# Computed mean nearest-neighbour distance and maximum atomic spin moment of films with (010) faces

The table lists the mean nearest-neighbour distance and maximum atomic spin moment of 6 films with (010) faces. All values were calculated with PBEsol in VASP 6.6.1.

<table>
<tr><th>crystal</th><th>crystal structure</th><th>film</th><th>mean nearest-neighbour distance (Å)</th><th>max. spin moment of an atom (μB)</th></tr>
<tr><td>Co3PdPt2O6(010)</td><td>C2/m</td><td>8.4 Å</td><td>1.89</td><td>1.48</td></tr>
<tr><td>FeCoB(010)</td><td>Ima2</td><td>10.0 Å</td><td>2.04</td><td>2.59</td></tr>
<tr><td>CdCoF4(010)</td><td>Cmmm</td><td>13.9 Å</td><td>2.06</td><td>2.68</td></tr>
<tr><td>Na2CuF4(010)</td><td>P2_1/c</td><td>13.8 Å</td><td>2.00</td><td>0.69</td></tr>
<tr><td>CoNiCu(010)</td><td>Imm2</td><td>5.3 Å</td><td>2.43</td><td>1.84</td></tr>
<tr><td>CrSb2(010)</td><td>Pnnm</td><td>6.8 Å</td><td>2.72</td><td>3.33</td></tr>
</table>

A larger mean nearest-neighbour distance tended to go with a larger maximum atomic spin moment in this table. Not every pair followed it. Na2CuF4(010) had a larger mean nearest-neighbour distance than Co3PdPt2O6(010) (2.00 Å against 1.89 Å), but a maximum atomic spin moment of 0.69 μB, which was smaller than the 1.48 μB of Co3PdPt2O6(010).